**Crystals of space group R-3m compared by transverse speed of sound, density, elastic constant C33 and Young's modulus**

The table lists the transverse speed of sound, density, elastic constant C33 and Young's modulus of 9 crystals of space group R-3m, calculated with PBEsol in GPAW.

```
crystal	transverse speed of sound (km/s)	density (g/cm³)	C33 (GPa)	Young's modulus (GPa)
ZrHfO4	3.7	8.604	357.26	303.2
AlNi	3.4	5.810	355.00	177.9
SnPbSe2	2.1	7.379	79.94	79.8
NaYS2	3.1	3.312	69.27	79.0
CsLaSe2	1.9	5.104	58.98	48.0
LiYTe2	2.1	5.310	57.24	55.7
K4BeSb2	1.5	2.480	38.20	14.8
KLaTe2	1.8	4.796	37.37	39.0
K4CdBi2	1.2	3.581	28.63	13.9
```

The highest density belongs to ZrHfO4, at 8.604 g/cm³, and the lowest density to K4BeSb2, at 2.480 g/cm³. Where the density is higher, the Young's modulus tends to be higher as well. CsLaSe2 and NaYS2 go against it. Although the density of CsLaSe2 (5.104 g/cm³) is higher than that of NaYS2 (3.312 g/cm³), its Young's modulus (48.0 GPa) is lower than the 79.0 GPa of NaYS2.